For 16 crystals of four elements, the formation energy, volume per atom and density were computed with PBEsol in GPAW. The table shows them. For completeness: the mean atomic mass is derived from the formula alone.

| crystal | structure | mean atomic mass (u) | formation energy (eV/atom) | volume per atom (Å³) | density (g/cm³) |
|---|---|---|---|---|---|
| SiGe8SnC2 | Cm | 62.7 | 0.3503 | 19.5 | 5.33 |
| GaIn2SbAs2 | Imm2 | 95.2 | −0.1834 | 28.3 | 5.59 |
| AlGa2In3As6 | P1 | 80.0 | −0.2665 | 25.4 | 5.23 |
| VRuCN | P3m1 | 44.5 | −0.2793 | 9.1 | 8.10 |
| W3MoSi7Ge | Imm2 | 76.4 | −0.4220 | 13.6 | 9.34 |
| Zr2ZnAl2Ni | C2/m | 60.1 | −0.4380 | 16.5 | 6.06 |
| LaCeCo2Si2 | P4mm | 75.5 | −0.6788 | 18.4 | 6.83 |
| ZrSnSe2S2 | Cc | 72.0 | −0.8791 | 24.4 | 4.89 |
| K2AuBiI6 | Fm-3m | 124.6 | −0.8860 | 41.8 | 4.95 |
| Mg2Zn4Se3S3 | P3m1 | 53.6 | −0.8949 | 21.8 | 4.07 |
| Na2BiPO6 | R-3 | 38.2 | −1.4619 | 10.7 | 5.94 |
| CaY4CdSe8 | F-43m | 81.4 | −1.6907 | 28.8 | 4.69 |
| RbKHg2F6 | P4/mmm | 64.0 | −1.9599 | 18.6 | 5.70 |
| ScTaPb2O6 | Fm-3m | 73.6 | −2.3914 | 13.3 | 9.19 |
| KScTi2O6 | Pmm2 | 27.6 | −3.0212 | 12.3 | 3.73 |
| Ba3ZrTi2O9 | Cmmm | 49.5 | −3.2421 | 13.3 | 6.19 |

The volume per atom ranges from 9.1 Å³ for VRuCN to 41.8 Å³ for K2AuBiI6. On the whole, the volume per atom is larger where the mean atomic mass is higher.

Compare W3MoSi7Ge with Mg2Zn4Se3S3: mean atomic mass 76.4 u against 53.6 u, volume per atom 13.6 Å³ against 21.8 Å³. The mean atomic mass of W3MoSi7Ge is higher, and still its volume per atom is smaller. Averaged over the 4 crystals that contain oxygen, the volume per atom is 12.4 Å³, against 22.2 Å³ for the rest.